Calculated maximum atomic spin moment and band gap for a set of sheets that contain chlorine

Tabulated are calculated maximum atomic spin moment and band gap (LDA, Quantum ESPRESSO) for 8 sheets that contain chlorine. The underlying crystal structures were obtained by relaxation with rev-vdW-DF2.

| crystal | form | max. spin moment of an atom (μB) | band gap (eV) |
|---|---|---|---|
| FeClO | 2 layers | 3.08 | 0.0 |
| CrCl3 | 2 layers | 2.63 | 1.4 |
| MnCl2 | 2 layers | 4.33 | 1.3 |
| MoCl3 | 2 layers | 0.28 | 0.0 |
| Fe2AsCl | 2 layers | 2.33 | 0.0 |
| FeRuCl6 | 2 layers | 3.64 | 0.0 |
| Ag2ReCl6 | 2 layers | 1.62 | 0.3 |
| FeCl2 | 4 layers | 3.44 | 0.0 |

Extremes of maximum atomic spin moment: MnCl2 at 4.33 μB and MoCl3 at 0.28 μB. Across the table, the band gap gives little indication of the maximum atomic spin moment.